Each of the 11 point defects in crystals that contain manganese in the table was calculated with MACE-MPA-0 using MACE, and the columns give their distance to the site's neighbours and substitution energy.

```
crystal	crystal structure	defect	mean distance to neighbours (Å)	substitution energy (eV)
MnCoB4	Pmm2	Al-doped, cell of 24 atoms	2.1872	1.2
MnPTe3	–	Be-doped, sheet, cell of 30 atoms	2.3057	-1.0
MnB2	P6/mmm	Hf-doped, cell of 24 atoms	2.3550	-0.9
Ti2MnCo	Heusler	V-doped, cell of 32 atoms	2.5297	0.4
Mn3Ge	P6_3/mmc	Al-doped, cell of 24 atoms	2.5745	0.0
Mn4Al11	P-1	Co-doped, cell of 30 atoms	2.6036	-0.3
MnS	R-3m	Sb-doped, cell of 28 atoms	2.7119	1.6
MgMnTe2	P-4m2	Ga-doped, cell of 32 atoms	2.7593	1.3
MnPt8	I4/mmm	Ni-doped, cell of 27 atoms	2.7679	0.0
MnBi2Se4	C2/m	Sb-doped, cell of 28 atoms	3.1347	0.3
BaMn2As2	I4/mmm	La-doped, cell of 25 atoms	3.6382	-0.4
```

Knowing the distance to the site's neighbours of a crystal in this table tells us little about its substitution energy.

Each defect is neutral, and its energy is given for atoms exchanged with the pure elements.